In GPAW, with PBE, the band gaps were calculated for 9 crystals that contain lutetium, and the table reports the results. Structures used here come from an earlier relaxation with r2SCAN. The mean atomic mass is not a calculated result but follows from the formula.

| crystal | structure | mean atomic mass (u) | band gap (eV) |
|---|---|---|---|
| LaLu5Al2O12 | Cm | 63.0 | 4.00 |
| LuTaO4 | C2/c | 70.0 | 4.08 |
| LuTaO4 | Cmmm | 70.0 | 2.75 |
| LaLuSi2O7 | C2 | 43.8 | 4.78 |
| LuTaO4 | P2/c | 70.0 | 4.10 |
| La2LuTaO7 | Cmmm | 67.8 | 3.06 |
| LuAl2InAs4 | P4/mmm | 80.4 | 0.00 |
| Lu2SiGeO7 | Cm | 51.1 | 4.34 |
| LaLu5Sc2O12 | Cm | 64.8 | 3.80 |

The band gap ranges from 0.00 eV for LuAl2InAs4 to 4.78 eV for LaLuSi2O7. Taken over the whole table, a lower mean atomic mass is mostly found together with a larger band gap. With a band gap of 4.10 eV, LuTaO4 (P2/c) exceeds LaLu5Sc2O12 (3.80 eV) in this respect, yet the mean atomic mass of LuTaO4 (P2/c), 70.0 u, is higher than that of LaLu5Sc2O12, 64.8 u.

Usually, PBE gives band gaps that are smaller than those measured.